The table covers 9 films with (100) faces that contain oxygen. For each one it lists the minimum direct gap and mean nearest-neighbour distance, as calculated in VASP with r2SCAN.

```
crystal       crystal structure    film  minimum direct gap (eV)  mean nearest-neighbour distance (Å)
TaNO(100)                P2_1/c   9.8 Å                    1.993                                1.982
Li2SO4(100)              P2_1/c   8.1 Å                    6.726                                1.595
SnSiO4(100)             P-42_1m   6.8 Å                    2.761                                1.740
GeSnO4(100)               I-4m2   5.8 Å                    2.050                                1.879
TiSiO4(100)                C2/m  13.3 Å                    2.047                                1.792
HfTiO4(100)               I-4m2   3.9 Å                    4.432                                1.894
CsAuO(100)                 Cmcm  11.6 Å                    1.600                                2.314
ZrSeO(100)               P4/nmm   9.1 Å                    1.387                                2.358
Na2TeO3(100)               Pma2  21.2 Å                    3.616                                2.027
```

A larger minimum direct gap usually goes with a smaller mean nearest-neighbour distance in this table. This is a tendency, and it has exceptions. Na2TeO3(100) and TiSiO4(100) run against this: Na2TeO3(100) has the larger minimum direct gap (3.616 eV against 2.047 eV), yet its mean nearest-neighbour distance is larger (2.027 Å against 1.792 Å).